Volume per atom and band gap of crystals that contain lead

The table lists the volume per atom and band gap of 15 crystals that contain lead. All values were calculated with PBE in the unnamed plane-wave code.

| crystal | volume per atom (Å³) | band gap (eV) |
|---|---|---|
| CsPbCl3 (P4mm) | 37.7 | 2.2 |
| PbSe (wurtzite) | 36.8 | 1.2 |
| PbSe (P6_3mc) | 31.2 | 0.7 |
| PbO2 (Fd-3m) | 18.2 | 0.7 |
| PbSe (R3m) | 29.9 | 0.5 |
| Pb3TeSe2 (I4/mmm) | 31.9 | 0.4 |
| Pb4TeSe3 (I4/mmm) | 31.5 | 0.3 |
| Pb4TeSe3 (P4/mmm) | 31.6 | 0.3 |
| PbS (P3_212) | 30.4 | 0.2 |
| SnPb2Se3 (P-3m1) | 29.3 | 0.1 |
| K4CuPb (F-43m) | 42.2 | 0.0 |
| Pb3Se (P6/mmm) | 43.5 | 0.0 |
| PbSe3 (Cu3Au type) | 24.2 | 0.0 |
| ZnPb2 (P6/mmm) | 28.5 | 0.0 |
| AuMo3Pb (Pm-3m) | 23.5 | 0.0 |

We find no clear link between the volume per atom and the band gap here.